This table lists the band gaps of 7 crystals of space group C2, calculated with PBE0@PBE in GPAW. These calculations start from structures that were relaxed with PBEsol beforehand. The mean atomic mass isn't a calculated result. It follows directly from the formula.

| crystal | band gap (eV) | mean atomic mass (u) |
|---|---|---|
| Li4SiCS6 | 2.72 | 22 |
| Si3SnO8 | 6.21 | 28 |
| Li4YTaO6 | 6.59 | 33 |
| AlB2BiO6 | 6.35 | 35 |
| Sn2CO6 | 3.67 | 38 |
| KLiTa2O6 | 6.84 | 50 |
| Ga3In2As5 | 1.35 | 81 |

KLiTa2O6 comes out on top for band gap with 6.84 eV, while Ga3In2As5 sits at the bottom with 1.35 eV. Knowing the band gap of a crystal here doesn't tell you much about its mean atomic mass.

These calculations don't settle whether all of the crystals can be made, and some have so far appeared only on paper.